Table of minimum optical phonon frequency, elastic constant C11 and elastic constant C12 for crystals that contain tin

Listed are 11 crystals that contain tin with their minimum optical phonon frequency, elastic constant C11 and elastic constant C12, as calculated by MACE-MPA-0+D3(BJ) in MACE.

| crystal | structure | min. optical phonon at Γ (cm⁻¹) | C11 (GPa) | C12 (GPa) |
|---|---|---|---|---|
| SnO2 | rutile | 99.12 | 228.0 | 152.6 |
| Si7SnC8 | P3m1 | 73.75 | 420.1 | 129.8 |
| ZnSn3O4 | P4mm | 19.21 | 89.8 | 69.4 |
| Sn3Se2S4 | P3m1 | 19.94 | 118.0 | 40.1 |
| Hf2SiSnO8 | I-4m2 | 58.02 | 323.8 | 116.9 |
| TiSn3Se5S3 | P3m1 | 14.51 | 108.2 | 37.7 |
| PtSnS4 | P-3m1 | 25.44 | 154.3 | 57.1 |
| GeSn4Se10 | P-3m1 | 11.28 | 89.7 | 30.3 |
| Sc2CdSnO6 | P-3m1 | 40.63 | 181.6 | 116.6 |
| SnSeS | P3m1 | 144.27 | 109.7 | 37.8 |
| Ce2CdSnO6 | R3 | 64.77 | 179.1 | 118.0 |

Of the crystals listed, SnSeS has the highest minimum optical phonon frequency, at 144.27 cm⁻¹, and GeSn4Se10 the lowest, at 11.28 cm⁻¹. A higher minimum optical phonon frequency mostly goes with a higher elastic constant C11. One departure from this is found for SnSeS compared with Hf2SiSnO8. The minimum optical phonon frequency is higher for SnSeS (144.27 cm⁻¹ against 58.02 cm⁻¹), but the elastic constant C11 is lower (109.7 GPa against 323.8 GPa).